### Volume per atom and formation energy of crystals of two elements

Using PET-OMat-S+D3(BJ) in UPET, we calculated the volume per atom and formation energy of 7 crystals of two elements, and the results are listed below.

| crystal | volume per atom (Å³) | formation energy (eV/atom) |
|---|---|---|
| InI (Cmcm) | 35.80 | -0.7017 |
| Sr2S3 (I4_1md) | 24.35 | -1.7919 |
| ZrCl2 (R3m) | 21.02 | -1.9634 |
| Al2Se3 (Cc) | 24.36 | -0.8059 |
| MgS (P3m1) | 22.25 | -1.5047 |
| SnS2 (CdI2 type) | 22.61 | -0.5478 |
| Hf3N4 (Fd-3m) | 13.06 | -1.8140 |

On the whole, formation energy and volume per atom go together here: where the formation energy is higher, the volume per atom is usually larger too. Exceptions exist. Take SnS2: its formation energy, -0.5478 eV/atom, is higher than that of Al2Se3, -0.8059 eV/atom. Yet its volume per atom, 22.61 Å³, is smaller than that of Al2Se3, 24.36 Å³. The table spans formation energy values from -1.9634 eV/atom for ZrCl2 up to -0.5478 eV/atom for SnS2.